# Calculated density of states near the Fermi level, Poisson's ratio and longitudinal speed of sound across crystals of two elements

The table lists the density of states near the Fermi level, Poisson's ratio and longitudinal speed of sound of 12 crystals of two elements, which we calculate with r2SCAN in the unnamed plane-wave code.

| crystal | structure | DOS within 0.2 eV of the Fermi level (states/eV per atom) | Poisson's ratio | longitudinal speed of sound (km/s) |
|---|---|---|---|---|
| ZrNb | Cmmm | 1.678 | 0.4024 | 4.588 |
| Ni2Rh7 | P-31m | 1.302 | 0.2721 | 6.051 |
| Nb3W5 | R32 | 0.740 | 0.3689 | 4.910 |
| TaNb2 | cubic Laves | 0.706 | 0.3575 | 4.955 |
| NbP | rock salt | 0.695 | 0.2850 | 6.838 |
| AlRh | NiAs type | 0.642 | 0.3278 | 6.086 |
| ZrIr3 | Cu3Au type | 0.637 | 0.2605 | 5.335 |
| NiGe | NiAs type | 0.459 | 0.3375 | 5.380 |
| CoGe2 | I4/mcm | 0.395 | 0.2827 | 5.538 |
| Ga2Au | CdI2 type | 0.332 | 0.3685 | 3.043 |
| TaN | wurtzite | 0.172 | 0.3630 | 5.436 |
| TiB2 | P6/mmm | 0.126 | 0.1165 | 11.703 |

The table places TiB2 at the top in longitudinal speed of sound, with 11.703 km/s, and Ga2Au at the bottom, with 3.043 km/s. Crystals with a higher longitudinal speed of sound mostly have a lower Poisson's ratio. One exception involves AlRh and ZrIr3. The longitudinal speed of sound of AlRh is higher (6.086 km/s against 5.335 km/s), but its Poisson's ratio is higher (0.3278 against 0.2605).